Density, band gap and mean nearest-neighbour distance of crystals of space group I-4m2 that contain selenium

The density, band gap and mean nearest-neighbour distance were calculated for 12 crystals of space group I-4m2 that contain selenium. The method is r2SCAN. The program is VASP 6.6.1.

| crystal | density (g/cm³) | band gap (eV) | mean nearest-neighbour distance (Å) |
|---|---|---|---|
| Pb4TeSeS2 | 7.7 | 0.43 | 2.986 |
| Hg5TeSe2S2 | 7.7 | 0.00 | 2.651 |
| AgSbTeSe | 7.0 | 0.00 | 2.859 |
| In2CuBiSe2 | 6.3 | 0.00 | 2.605 |
| ZrHfSe4 | 6.1 | 0.31 | 2.646 |
| Zn2Cd3Te4Se | 5.6 | 1.16 | 2.684 |
| Cd5TeSe4 | 5.5 | 0.88 | 2.681 |
| Be2Cd3Se4S | 5.1 | 1.50 | 2.440 |
| Zn3SeS2 | 4.6 | 2.33 | 2.359 |
| Y2CuPSe2 | 4.2 | 0.85 | 2.601 |
| Zn2BeSeS2 | 4.2 | 2.97 | 2.266 |
| MgZn2SeS2 | 3.8 | 2.60 | 2.387 |

Crystals with a higher density mostly have a larger mean nearest-neighbour distance. One exception is In2CuBiSe2. It has a higher density than Cd5TeSe4 (6.3 g/cm³ against 5.5 g/cm³), but a smaller mean nearest-neighbour distance (2.605 Å against 2.681 Å). Hg5TeSe2S2 and Zn2Cd3Te4Se are another exception. Hg5TeSe2S2 has the higher density (7.7 g/cm³ against 5.6 g/cm³), but its mean nearest-neighbour distance is smaller: 2.651 Å against 2.684 Å. The mean nearest-neighbour distance ranges from 2.266 Å for Zn2BeSeS2 to 2.986 Å for Pb4TeSeS2.